In this section we look at 12 crystals of 5 elements, whose mean nearest-neighbour distance, band gap and effective electron mass were calculated with PBEsol in VASP 6.6.1 and are given in the table below.

| crystal | structure | mean nearest-neighbour distance (Å) | band gap (eV) | electron mass (mₑ) |
|---|---|---|---|---|
| Cs2LiIrC6N6 | Fm-3m | 1.6164 | 5.36 | 0.552 |
| VPb2Se2ClO8 | P2_1 | 1.9087 | 1.33 | 2.073 |
| Al3In3SbAs3P2 | P31m | 2.4912 | 0.72 | 0.068 |
| CrAgMoBiO8 | I-4 | 1.8397 | 1.23 | 1.654 |
| SrCaLi4Nb4O14 | Amm2 | 1.9793 | 2.00 | 0.553 |
| KSrCO3F | P-6m2 | 1.8288 | 4.16 | 0.605 |
| YSc3Si6N8O6 | Cm | 1.7597 | 2.45 | 1.008 |
| Ba2SrCaTi4O12 | I4/mmm | 2.1201 | 1.77 | 0.542 |
| HfTiSiGeO8 | Imm2 | 1.8583 | 1.40 | 0.585 |
| BaSrScBiO6 | R3 | 2.1946 | 1.99 | 0.602 |
| CsRbNa2Be2F8 | P3 | 1.8479 | 6.29 | 0.580 |
| AlAgSiTe3Se | P1 | 2.4742 | 1.19 | 0.464 |

In the table, CsRbNa2Be2F8 has the largest band gap and Al3In3SbAs3P2 the smallest, with values of 6.29 eV and 0.72 eV respectively. On the whole, crystals with a larger mean nearest-neighbour distance tend to have a smaller band gap, although the trend is not without exceptions. SrCaLi4Nb4O14 is one case that doesn't fit. Its mean nearest-neighbour distance of 1.9793 Å is larger than the 1.8397 Å of CrAgMoBiO8. Its band gap of 2.00 eV is larger than the 1.23 eV of CrAgMoBiO8. The crystals BaSrScBiO6 and VPb2Se2ClO8 also go against the tendency. With 2.1946 Å against 1.9087 Å, BaSrScBiO6 has the larger mean nearest-neighbour distance of the two, but its band gap (1.99 eV) is larger than the 1.33 eV of VPb2Se2ClO8. A similar mean nearest-neighbour distance does not guarantee a similar band gap. For CrAgMoBiO8 and KSrCO3F the mean nearest-neighbour distance is 1.8397 Å and 1.8288 Å, but the band gap is 1.23 eV and 4.16 eV.

Calculations of this type leave open whether all the crystals listed can be made, and some of them have so far existed only on paper.